Summary of densities across crystals that contain iodine

Entries: 12 crystals that contain iodine. Columns: densities, as calculated with MS2 in GPAW. Mean atomic mass comes from the formula alone, not from the calculations.

| crystal | density (g/cm³) | mean atomic mass (u) |
|---|---|---|
| CsI (CsCl type) | 4.36 | 129.91 |
| NaPbI3 (cubic perovskite) | 4.17 | 122.18 |
| Cs4I3Br (Im-3m) | 4.34 | 124.03 |
| RbI (rock salt) | 3.45 | 106.18 |
| TlPbI3 (cubic perovskite) | 5.42 | 158.46 |
| Na2HI (P4/mmm) | 2.65 | 43.47 |
| KI (rock salt) | 3.10 | 83.00 |
| CuI (zinc blende) | 5.89 | 95.22 |
| LiI (wurtzite) | 3.41 | 66.92 |
| Cs2IBr (P4/mmm) | 4.33 | 118.16 |
| CuAgI2 (P-4m2) | 5.79 | 106.30 |
| TlI (CsCl type) | 7.50 | 165.64 |

In most cases a higher mean atomic mass comes with a higher density. NaPbI3 and CuI run against this: NaPbI3 has the higher mean atomic mass (122.18 u against 95.22 u), yet its density is lower, 4.17 g/cm³ against 5.89 g/cm³.

The lower density of NaPbI3 comes entirely from the room its atoms take up (48.66 Å³ each, against 26.84 Å³ for CuI). Its atoms are heavier, which works the other way but not by enough. Likewise, Cs4I3Br has a higher mean atomic mass than CuAgI2 (124.03 u against 106.30 u) while its density (4.34 g/cm³) is lower than that of CuAgI2 (5.79 g/cm³). Density equals mean atomic mass over volume per atom. Cs4I3Br has heavier atoms than CuAgI2, but they take up 47.45 Å³ against 30.50 Å³, and that is why Cs4I3Br ends up less dense. Of all entries, TlI has the highest density at 7.50 g/cm³, while Na2HI has the lowest at 2.65 g/cm³.